# Crystals of space group R3m that contain selenium compared by volume per atom and band gap

Calculated with PBE in Quantum ESPRESSO 7.5, the volume per atom and band gap of 16 crystals of space group R3m that contain selenium are collected in the table below.

<table>
<tr><th>crystal</th><th>volume per atom (Å³)</th><th>band gap (eV)</th></tr>
<tr><td>Zr2FeRuSe2</td><td>17.8</td><td>0.0</td></tr>
<tr><td>AgSnTeSe</td><td>25.7</td><td>0.0</td></tr>
<tr><td>Hg4SnTeSe4</td><td>25.9</td><td>0.0</td></tr>
<tr><td>Cd5Hg3SeS7</td><td>26.9</td><td>0.0</td></tr>
<tr><td>CoPtSeO</td><td>14.2</td><td>0.0</td></tr>
<tr><td>ZnHg6Te6Se</td><td>35.0</td><td>0.0</td></tr>
<tr><td>Hg5Te3Se2</td><td>34.5</td><td>0.0</td></tr>
<tr><td>Ge4TeSe3</td><td>25.0</td><td>0.3</td></tr>
<tr><td>Mg2Hg3SeS4</td><td>26.1</td><td>0.3</td></tr>
<tr><td>Pb5Te3Se2</td><td>43.5</td><td>0.5</td></tr>
<tr><td>Cd2Pb3Se2S3</td><td>25.5</td><td>0.6</td></tr>
<tr><td>Mg2Cd2Te3Se</td><td>33.6</td><td>0.7</td></tr>
<tr><td>Be3Cd4Te6Se</td><td>29.4</td><td>0.7</td></tr>
<tr><td>ZnCdSeS</td><td>24.8</td><td>1.0</td></tr>
<tr><td>Mg2Cd3SeS4</td><td>25.6</td><td>1.5</td></tr>
<tr><td>Mg2Zn3SeS4</td><td>21.9</td><td>1.8</td></tr>
</table>

There is no evident trend linking band gap to volume per atom in the data below. With a volume per atom of 25.7 Å³ for AgSnTeSe and 25.6 Å³ for Mg2Cd3SeS4, the two are close in volume per atom. Their band gaps, 0.0 eV and 1.5 eV, are not.

The series Mg2Zn3SeS4 21.9 Å³, Mg2Cd3SeS4 25.6 Å³, Mg2Hg3SeS4 26.1 Å³ replaces one element by the next one down its group, and volume per atom grows at each step. For the 8 entries that contain tellurium, the mean volume per atom comes to 31.6 Å³. For the rest it is 22.9 Å³.